**A computational survey of minimum optical phonon frequency, volume per atom and elastic constant C33 in crystals that contain carbon**

Using PET-OMat-S within UPET, we calculated the minimum optical phonon frequency, volume per atom and elastic constant C33 of 15 crystals that contain carbon. The results are collected in the table.

| crystal | min. optical phonon at Γ (cm⁻¹) | volume per atom (Å³) | C33 (GPa) |
|---|---|---|---|
| Ta2NbCN2 (P3m1) | 109 | 11.19 | 714.44 |
| Ta2WCN2 (P-6m2) | 107 | 10.93 | 663.92 |
| HfTaC2 (P4/mmm) | 159 | 11.80 | 598.06 |
| Ta4VC5 (R-3m) | 81 | 10.81 | 510.45 |
| Zr2NbCN2 (I4mm) | 155 | 12.04 | 473.54 |
| Zr2Hf2CN3 (P-6m2) | 62 | 12.72 | 473.18 |
| Si7PbC8 (P3m1) | 57 | 11.37 | 450.37 |
| Ta3Mo3C4 (P3m1) | 15 | 12.33 | 441.25 |
| TaNbC (P3m1) | 140 | 14.13 | 423.25 |
| Zr3V2CN4 (R-3m) | 99 | 10.91 | 415.23 |
| Ti4MoAs4C (P3m1) | 61 | 15.51 | 268.93 |
| TaVC2 (P3m1) | 57 | 12.59 | 249.12 |
| Si9C (R3m) | 85 | 18.37 | 213.82 |
| Ti4ZnGaC2 (P-6m2) | 77 | 13.87 | 212.28 |
| Ba2ScAsC (P-6m2) | 36 | 30.43 | 77.89 |

With some exceptions, the crystals with a higher elastic constant C33 show a smaller volume per atom. This tendency is not without exceptions. Although Zr2NbCN2 has the higher elastic constant C33 (473.54 GPa against 415.23 GPa for Zr3V2CN4), its volume per atom of 12.04 Å³ is larger than that of Zr3V2CN4, 10.91 Å³. Among the crystals considered, Ba2ScAsC has the largest volume per atom (30.43 Å³), while Ta4VC5 has the smallest (10.81 Å³).